The 10 point defects in crystals that contain sulfur in the table come with their gap between filled and empty levels and outward shift of the neighbours. These are PBE results from CP2K 2026.2.

```
crystal	crystal structure	defect	gap between filled and empty levels (eV)	mean outward shift of neighbours (Å)
Hf2Sn2SeS7	Cm	S vacancy (site 3 of 5), cell of 23 atoms	0.4	0.23
Pb2SeS	P4/nmm	Pb-on-Se antisite, cell of 32 atoms	0.0	0.06
SrCaTeS	R3m	S vacancy, cell of 27 atoms	0.5	0.04
PtSnSeS3	Ima2	Se-on-S antisite (next to 2 Pt and 1 Sn), cell of 24 atoms	0.5	0.02
ZnCd2Se2S	Imm2	Zn vacancy, cell of 29 atoms	0.0	-0.01
Pb3TeSeS	P3m1	S-on-Se antisite, cell of 24 atoms	0.6	-0.05
Pb4TeSeS2	R3m	S-on-Se antisite, −2% biaxial strain in the (0001) plane, cell of 32 atoms	0.1	-0.05
Zn3SeS2	Cm	S-on-Se antisite, +1.2% biaxial strain in the (11-20) plane, cell of 24 atoms	1.3	-0.08
Sb2TeSeS	–	Te vacancy (6-fold site), sheet, cell of 19 atoms	0.9	-0.09
Zn2SeS	P3m1	Se vacancy, −3% biaxial strain in the (0001) plane, cell of 35 atoms	1.8	-0.27
```

Crystals with a larger outward shift of the neighbours mostly have a smaller gap between filled and empty levels. Compare the S vacancy in Hf2Sn2SeS7 (outward shift of the neighbours 0.23 Å, gap between filled and empty levels 0.4 eV) with the Zn vacancy in ZnCd2Se2S (outward shift of the neighbours −0.01 Å, gap between filled and empty levels 0.0 eV). Here the crystal with the larger outward shift of the neighbours has the larger gap between filled and empty levels. The S vacancy in SrCaTeS and the S-on-Se antisite in Pb4TeSeS2 are another exception. The S vacancy in SrCaTeS has the larger outward shift of the neighbours, with 0.04 Å against −0.05 Å. Yet its gap between filled and empty levels is larger, with 0.5 eV against 0.1 eV. The mean outward shift of the neighbours is −0.12 Å for the 3 crystals that contain zinc. It is 0.02 Å for all other entries.